**Volume per atom, bulk modulus and shear modulus of crystals of space group Pmm2, calculated**

We calculated volume per atom, bulk modulus and shear modulus for 12 crystals of space group Pmm2. The runs used PET-OMAD-S in UPET 0.3.1. Results are in the table. Unlike the other columns, mean atomic mass is not a calculated value. It is set by the formula.

```
crystal        volume per atom (Å³)  bulk modulus (GPa)  mean atomic mass (u)  shear modulus (GPa)
TiCu6W                        12.42               168.5                 76.62                   67
AgIrRu2                       14.25               259.7                125.56                   96
Ti3NbSi2Ge2                   15.34               142.4                 54.74                   73
TaNbSiGe                      16.14               167.5                 93.64                   55
Nb2WMoAs4                     16.42               173.9                 95.66                   92
ZrNbSiGe                      17.18               130.8                 71.21                   43
AlIn3SbN3                     17.81                99.0                 66.90                   37
InBAsP                        18.62                89.3                 57.88                   40
Lu2In3Sn3                     24.03                61.6                131.32                   17
Mg3SbP                        24.98                43.5                 45.13                   22
ZnCdTeSe                      27.99                49.5                 96.09                   18
MgZnHg2Te2Se2                 29.37                45.7                113.00                   14
```

The shear modulus of AgIrRu2 is the highest in the set (96 GPa). The shear modulus of MgZnHg2Te2Se2 is the lowest (14 GPa). Crystals with a higher bulk modulus mostly have a higher shear modulus as well. An exception: Lu2In3Sn3 has a higher bulk modulus than Mg3SbP (61.6 GPa, 43.5 GPa), but a lower shear modulus (17 GPa, 22 GPa). Grouped by whether they contain niobium: mean shear modulus is 66 GPa for the 4 that do and 39 GPa for those that do not.